Work function and density of states near the Fermi level across a set of films with (10-10) faces

For 6 films with (10-10) faces, the table gives the work function and density of states near the Fermi level obtained from PBEsol calculations in GPAW 26.7.0. Relaxation of the crystal structures had been done beforehand with r2SCAN.

| crystal | crystal structure | film | work function (eV) | DOS within 0.2 eV of the Fermi level (states/eV per atom) |
|---|---|---|---|---|
| Zr2TaC3(10-10) | P-3m1 | 5.6 Å | 3.6 | 0.363 |
| NbN(10-10) | NiAs type | 10.2 Å | 3.6 | 0.532 |
| ZrTi2N3(10-10) | P-3m1 | 10.6 Å | 4.0 | 0.488 |
| TiMoC2(10-10) | R-3m | 5.3 Å | 4.2 | 0.560 |
| NbS(10-10) | NiAs type | 11.3 Å | 4.3 | 0.646 |
| BaAu5(10-10) | P6/mmm | 8.0 Å | 4.4 | 0.597 |

The density of states near the Fermi level and the work function tend to rise together: crystals with a higher density of states near the Fermi level mostly show a larger work function. An exception is NbN(10-10) against ZrTi2N3(10-10): NbN(10-10) has the higher density of states near the Fermi level of the two (0.532 states/eV per atom against 0.488 states/eV per atom), yet its work function of 3.6 eV is smaller than that of ZrTi2N3(10-10) (4.0 eV). Among these crystals, NbS(10-10) has the highest density of states near the Fermi level, at 0.646 states/eV per atom, while Zr2TaC3(10-10) has the lowest, at 0.363 states/eV per atom.